For 17 crystals that contain phosphorus, we calculated the volume per atom, formation energy and band gap on the k-point mesh using PBE+U as implemented in VASP 6.6.1, and the results are collected here. Gaps under 0.1 eV are given as zero.

| crystal | structure | volume per atom (Å³) | formation energy (eV/atom) | gap on the k-point mesh (eV) |
|---|---|---|---|---|
| CoP2O4 | P4_2/mbc | 13.62 | -1.760 | 1.87 |
| Mn3CoP4O16 | Pm | 11.99 | -2.353 | 0.84 |
| NaVPO4 | C2/c | 14.44 | -2.528 | 2.52 |
| GdCu3P3 | P6_3/mmc | 17.46 | -0.373 | 0.00 |
| Gd2AlAu7P3 | I-4m2 | 19.47 | -0.439 | 0.00 |
| NaCoP2O7 | C2 | 11.24 | -2.340 | 1.16 |
| BaEuGe4P4 | P4_2mc | 24.46 | -0.505 | 0.38 |
| PrGdNi12P7 | P-6 | 12.66 | -0.750 | 0.00 |
| CrCd2P2O9 | Cc | 15.02 | -2.193 | 1.07 |
| Ni2AsP2O10 | P2_1/m | 12.16 | -1.960 | 0.14 |
| Ba3NiP2O9 | P6_3/mmc | 12.27 | -2.683 | 2.39 |
| Mn3CrP4O16 | Pm | 11.91 | -2.473 | 0.33 |
| EuFe4P2 | P4_2/mnm | 13.35 | -0.464 | 0.00 |
| V3WP4O20 | P2 | 12.46 | -2.468 | 0.00 |
| FeCuPO4 | Pnma | 13.80 | -1.894 | 1.83 |
| GdYNi2P8 | I4/mmm | 18.55 | -0.188 | 0.00 |
| SrGd2Pd6P6 | Immm | 17.28 | -0.911 | 0.00 |

At the two ends of the volume per atom range sit BaEuGe4P4, with 24.46 Å³, and NaCoP2O7, with 11.24 Å³. The formation energy and the volume per atom broadly rise together: where the formation energy is higher, the volume per atom is mostly larger. Ni2AsP2O10 and NaVPO4 go against this trend: Ni2AsP2O10 has the higher formation energy of the two (-1.960 eV/atom against -2.528 eV/atom), yet its volume per atom is smaller (12.16 Å³ against 14.44 Å³).